Crystals that contain barium: formation energy and minimum optical phonon frequency

Each row holds one of 13 crystals that contain barium. The columns give the formation energy and minimum optical phonon frequency, calculated with PBEsol in the unnamed plane-wave code.

```json
[
  {"crystal": "BaSn3", "structure": "Cu3Au type", "formation energy (eV/atom)": -0.4685, "min. optical phonon at Γ (cm⁻¹)": -57},
  {"crystal": "BaWSe4", "structure": "I4_1/a", "formation energy (eV/atom)": -0.7552, "min. optical phonon at Γ (cm⁻¹)": -26},
  {"crystal": "BaNiS3", "structure": "P6_3/mmc", "formation energy (eV/atom)": -1.0021, "min. optical phonon at Γ (cm⁻¹)": 31},
  {"crystal": "Ba2NaTlI6", "structure": "P4/mmm", "formation energy (eV/atom)": -1.3620, "min. optical phonon at Γ (cm⁻¹)": -74},
  {"crystal": "BaSrBiCl", "structure": "P4/mmm", "formation energy (eV/atom)": -1.5185, "min. optical phonon at Γ (cm⁻¹)": 12},
  {"crystal": "Ba2AlSbO6", "structure": "P4/mmm", "formation energy (eV/atom)": -2.4981, "min. optical phonon at Γ (cm⁻¹)": 110},
  {"crystal": "BaMoO4", "structure": "I4_1/a", "formation energy (eV/atom)": -2.5990, "min. optical phonon at Γ (cm⁻¹)": 75},
  {"crystal": "Ba2TaBiO6", "structure": "C2/m", "formation energy (eV/atom)": -2.6194, "min. optical phonon at Γ (cm⁻¹)": 62},
  {"crystal": "Ba3Hf2PbO9", "structure": "P4/mmm", "formation energy (eV/atom)": -2.8661, "min. optical phonon at Γ (cm⁻¹)": 61},
  {"crystal": "BaZr2PbO6", "structure": "P4/mmm", "formation energy (eV/atom)": -2.9310, "min. optical phonon at Γ (cm⁻¹)": -98},
  {"crystal": "Ba3Ti2TaO9", "structure": "Cmmm", "formation energy (eV/atom)": -3.1826, "min. optical phonon at Γ (cm⁻¹)": 90},
  {"crystal": "BaTiO3", "structure": "P4mm", "formation energy (eV/atom)": -3.2254, "min. optical phonon at Γ (cm⁻¹)": -111},
  {"crystal": "Ba2ZrTiO6", "structure": "Amm2", "formation energy (eV/atom)": -3.2978, "min. optical phonon at Γ (cm⁻¹)": 87}
]
```

The minimum optical phonon frequency ranges from -111 cm⁻¹ for BaTiO3 to 110 cm⁻¹ for Ba2AlSbO6. The minimum optical phonon frequency and the formation energy show no clear relation in this table. Some phonon frequencies in the table may be negative. These are imaginary frequencies. Their presence means that the structure is unstable in the form given.